Worked example: density of states near the Fermi level and defect formation energy of nickel vacancies

Here 13 nickel vacancies are set out with their density of states near the Fermi level and defect formation energy. None of these figures is measured: each was computed with PBEsol in the unnamed plane-wave code.

| crystal | crystal structure | defect | DOS within 0.4 eV of the Fermi level (states/eV per atom) | defect formation energy (eV) |
|---|---|---|---|---|
| MnZnNi6 | P4/mmm | Ni vacancy (site 1 of 2), cell of 31 atoms | 1.23 | 1.74 |
| LaNi5 | P6/mmm | Ni vacancy (6-fold site), cell of 35 atoms | 1.09 | 0.57 |
| KNi2Se2 | I4/mmm | Ni vacancy, cell of 24 atoms | 1.05 | 0.34 |
| Mn3AlNi4 | Im-3m | Ni vacancy, cell of 31 atoms | 0.73 | 1.22 |
| NbNi3 | Pmmn | Ni vacancy (site 1 of 2), cell of 31 atoms | 0.66 | 1.74 |
| SrNi2Ge | P6_3/mmc | Ni vacancy, cell of 31 atoms | 0.61 | 0.65 |
| Ni4CuAuSn2 | R-3m | Ni vacancy (next to 1 Au, 3 Cu, 6 Ni and 4 Sn), cell of 31 atoms | 0.52 | 0.07 |
| SrGa2NiPt | P4/nmm | Ni vacancy, cell of 29 atoms | 0.50 | 0.53 |
| Al7Ni | C2/m | Ni vacancy, cell of 31 atoms | 0.40 | 0.70 |
| Zn2NiCu | Pmmm | Ni vacancy, cell of 31 atoms | 0.38 | 1.11 |
| NiPdGe2 | Pmn2_1 | Ni vacancy, cell of 31 atoms | 0.32 | 1.32 |
| NiSi | Pmmn | Ni vacancy, cell of 31 atoms | 0.30 | 0.82 |
| Ni2Pd3PtSi3 | Amm2 | Ni vacancy, cell of 35 atoms | 0.25 | 1.41 |

Setting the density of states near the Fermi level against the defect formation energy, we find no consistent pattern in these crystals.

All defects are taken as neutral, with energies referred to atoms exchanged with the pure elements.